## Calculated band gaps of crystals that contain tin

We calculated the band gaps of 11 crystals that contain tin with PBE in GPAW. The results are collected in the table. Structural relaxation was done separately, with PBEsol, before these calculations. Unlike the other columns, the mean atomic mass requires no calculation beyond the formula.

| crystal | structure | mean atomic mass (u) | band gap (eV) |
|---|---|---|---|
| SnSiO4 | I4_1md | 35.13 | 2.20 |
| NaLaTiSnO6 | P4mm | 42.45 | 2.00 |
| SiSn3O8 | Cmmm | 42.68 | 1.33 |
| Ti4AlSnC2 | P-6m2 | 45.15 | 0.00 |
| CaSn2PbO6 | P4/mmm | 58.07 | 1.72 |
| LaTaSn2O6 | C2/m | 65.33 | 1.55 |
| NiCu4AgSn2 | R3m | 82.27 | 0.00 |
| Cu6SnPb | Pmm2 | 88.40 | 0.00 |
| Ge2SnTe2Se | P3m1 | 99.69 | 0.37 |
| SnPbTeS | Pmm2 | 121.39 | 0.00 |
| AuPd2Sn | Ama2 | 132.13 | 0.00 |

In general, the band gap is smaller where the mean atomic mass is higher. The tendency fails for Ge2SnTe2Se and Ti4AlSnC2. Although Ge2SnTe2Se has the higher mean atomic mass, 99.69 u against 45.15 u, its band gap of 0.37 eV is larger than the 0.00 eV of Ti4AlSnC2. SiSn3O8 and CaSn2PbO6 form another exception. Although CaSn2PbO6 has the higher mean atomic mass of the two, at 58.07 u compared with 42.68 u, its band gap of 1.72 eV is larger than the 1.33 eV of SiSn3O8.